The table lists band gap and volume per atom for 12 crystals that contain sulfur, calculated with PBE in Quantum ESPRESSO 7.5.

| crystal | band gap (eV) | volume per atom (Å³) |
|---|---|---|
| Zn4Te3S (P-43m) | 1.0 | 26.96 |
| PbSnS2 (R-3m) | 0.0 | 25.99 |
| Fe2SeS3 (Pm) | 0.6 | 14.35 |
| Lu2SO2 (P-3m1) | 3.1 | 15.17 |
| Cd6Te2SeS3 (P31m) | 0.3 | 29.97 |
| KBiS2 (R-3m) | 1.5 | 27.73 |
| SnPbSO2 (P4/mmm) | 0.0 | 17.56 |
| Pb4Te2SeS (Pmm2) | 0.5 | 31.97 |
| La4SeS3 (Pm-3m) | 0.0 | 26.23 |
| Mg3Hg3SeS5 (Cm) | 0.6 | 25.56 |
| HgS (zinc blende) | 0.0 | 26.99 |
| V4GeS8 (F-43m) | 0.0 | 17.59 |

Volume per atom and band gap show no clear relation in this table. Mean volume per atom: 29.63 Å³ for the 3 crystals that contain tellurium, 21.91 Å³ for the rest. Volume per atom: maximum 31.97 Å³ (Pb4Te2SeS), minimum 14.35 Å³ (Fe2SeS3). With PBE, calculated band gaps usually fall below measurement.